For 13 crystals that contain platinum, the formation energy and volume per atom listed here were obtained from calculations with PBE, carried out in VASP 6.6.1. The mean atomic mass given in the table is determined by the composition alone and does not derive from the calculations.

```
crystal        structure  formation energy (eV/atom)  mean atomic mass (u)  volume per atom (Å³)
AlAgPt2W12          P2/m                       0.129                   171                 15.98
Mn4HgPt           Pmc2_1                       0.074                   103                 15.25
Pd2Pt               Cmmm                      -0.021                   136                 15.35
Cr3PtAsP          Pmc2_1                      -0.186                    76                 14.35
Zn2Ni3Pt            C2/m                      -0.227                    84                 12.59
Zn3Pt3SnSb          Pmm2                      -0.228                   128                 17.44
Al5Pt             P4/mmm                      -0.311                    55                 15.94
Co2NiPtSi8          P2/m                      -0.444                    50                 13.78
SrPdPt4            P-6m2                      -0.532                   162                 19.01
Ti4Ni4PtSi2Ge         Pm                      -0.703                    63                 13.90
CaMnAl3Pt6      P6_3/mmc                      -0.746                   122                 16.35
DyVPt2              Pnma                      -0.758                   151                 18.54
BaMgPt6O8           Pm-3                      -0.922                    91                 12.71
```

- The values of volume per atom lie between 12.59 Å³, found for Zn2Ni3Pt, and 19.01 Å³, found for SrPdPt4.
- The mean atomic mass generally increases with the volume per atom. Where the volume per atom is larger, the mean atomic mass is for the most part higher too.
- Compare Al5Pt and BaMgPt6O8: the volume per atom is larger for Al5Pt (15.94 Å³ against 12.71 Å³), whereas the mean atomic mass of Al5Pt is lower (55 u against 91 u). This does not follow the tendency.